Computed density, effective electron mass, volume per atom and formation energy for crystals of four elements

Calculated density, effective electron mass, volume per atom and formation energy for 11 crystals of four elements follow. Method: PBE, program: CP2K.

| crystal | structure | density (g/cm³) | electron mass (mₑ) | volume per atom (Å³) | formation energy (eV/atom) |
|---|---|---|---|---|---|
| Hf2TiPb3O9 | P4/mmm | 9.4 | 0.778 | 13.72 | −2.4958 |
| Lu2InSbO6 | R3 | 7.9 | 1.382 | 14.34 | −2.3243 |
| Sr3ZnPtO6 | R-3c | 6.6 | 0.394 | 14.22 | −2.0070 |
| Sr2TaAlO6 | P4/mmm | 6.5 | 0.428 | 12.32 | −3.0701 |
| Ba2SrZr3O9 | Cmmm | 5.7 | 0.487 | 15.12 | −3.2843 |
| Lu2Y2S5O | C2 | 5.2 | 0.873 | 22.48 | −2.2913 |
| NaLaSeO | R3m | 4.7 | 0.362 | 22.66 | −2.0875 |
| LuAlGa2S6 | R3 | 4.5 | 0.385 | 19.88 | −1.0189 |
| ZrSnTeS3 | P2 | 3.5 | 0.553 | 34.03 | −0.6680 |
| Na6InAuS4 | R-3 | 3.1 | 0.911 | 25.84 | −0.7625 |
| Ca6AsPN2 | Pmn2_1 | 2.9 | 0.418 | 21.46 | −1.0678 |

Of all entries, Lu2InSbO6 shows the largest effective electron mass (1.382 mₑ) and NaLaSeO the smallest (0.362 mₑ). The table gives no clear connection between effective electron mass and density. The 3 crystals that contain lutetium have a mean effective electron mass of 0.880 mₑ. The others average 0.541 mₑ.